Crystals of space group P4/nmm that contain bismuth and their lattice parameters c

This table collects calculated lattice parameters c for 13 crystals of space group P4/nmm that contain bismuth, obtained with PET-MAD-S 1.6 as implemented in UPET. No calculation is needed for the mean atomic mass, which is determined by the formula.

```
crystal	mean atomic mass (u)	c (Å)
CsZnBi	136	8.948
KMgBi	91	8.377
BaCdBiF	119	9.996
CaMgBiF	73	9.263
CuBiTeO	104	9.760
NaMgBi	85	7.797
KZnBi	104	8.105
CuBiSO	80	8.606
RbZnBi	120	8.475
CaCdBiF	95	9.514
CaZnBiF	83	9.507
CuBiSeO	92	9.087
NaZnBi	99	7.441
```

Sorting the entries by lattice parameter c gives no recognizable pattern in the mean atomic mass. Replacing one element by the next heavier member of its group raises the lattice parameter c each time: NaZnBi 7.441 Å, KZnBi 8.105 Å, RbZnBi 8.475 Å, CsZnBi 8.948 Å. A close match in lattice parameter c does not mean a close match in mean atomic mass: KMgBi and RbZnBi have 8.377 Å and 8.475 Å, but 91 u and 120 u. Taking only the 4 crystals that contain fluorine, the mean lattice parameter c comes to 9.570 Å. The remaining crystals give 8.511 Å.